# Density of states near the Fermi level and formation energy of crystals that contain lithium

Using PBEsol in VASP, the density of states near the Fermi level and formation energy were calculated for 10 crystals that contain lithium, and the results are tabulated below.

\begin{tabular}{lrrr}
\hline
crystal & structure & DOS within 0.2 eV of the Fermi level (states/eV per atom) & formation energy (eV/atom) \\
\hline
LiPd4Bi2P & P4/mmm & 0.617 & -0.25 \\
Li5Mg & P-62m & 0.469 & -0.02 \\
Li3PtSn4 & P2/m & 0.397 & -0.30 \\
Li3MgGa4 & P-4m2 & 0.351 & -0.22 \\
LiCd & CsCl type & 0.312 & -0.26 \\
LiCd2 & P6/mmm & 0.289 & -0.18 \\
LiMoO2 & R-3m & 0.248 & -1.98 \\
LiB2C4 & Amm2 & 0.224 & 0.00 \\
Li4SnH4 & I4/m & 0.158 & -0.21 \\
LiAg2As & Heusler & 0.141 & -0.19 \\
\hline
\end{tabular}

The formation energy does not follow the density of states near the Fermi level in any clear way here. LiPd4Bi2P has the highest density of states near the Fermi level (0.617 states/eV per atom), while LiAg2As has the lowest density of states near the Fermi level (0.141 states/eV per atom).